### Calculated effective hole mass and minimum direct gap of crystals of three elements

This table holds calculated effective hole mass and minimum direct gap for 8 crystals of three elements, obtained with LDA in FLEUR. The structures had been relaxed beforehand with r2SCAN+rVV10. The mean atomic mass followed directly from the chemical formula.

| crystal | structure | hole mass (mₑ) | minimum direct gap (eV) | mean atomic mass (u) |
|---|---|---|---|---|
| Ge2Bi2Se5 | P-3m1 | 0.2 | 0.335 | 106.45 |
| As2Te2Se | R-3m | 0.3 | 0.433 | 96.80 |
| Ge2Sb2S5 | P-3m1 | 0.3 | 0.405 | 61.01 |
| Sc4GeTe7 | P-3m1 | 0.4 | 1.029 | 95.47 |
| CdSnO2 | P4/nmm | 0.7 | 1.229 | 65.78 |
| Ge2OF2 | C2/m | 0.9 | 3.222 | 39.85 |
| MgSnS2 | P4/nmm | 1.1 | 0.973 | 51.78 |
| ZnSnO2 | P4mm | 1.3 | 1.815 | 54.02 |

Of all entries, the effective hole mass was largest for ZnSnO2 (1.3 mₑ) and smallest for Ge2Bi2Se5 (0.2 mₑ). Where the mean atomic mass was higher, the effective hole mass was usually smaller. A counterexample was ZnSnO2 compared with Ge2OF2. Its mean atomic mass of 54.02 u exceeded the 39.85 u of Ge2OF2, but its effective hole mass of 1.3 mₑ was larger than the 0.9 mₑ of Ge2OF2. Averaged over the 3 crystals that contain tin, the effective hole mass was 1.0 mₑ, compared with 0.4 mₑ for the others.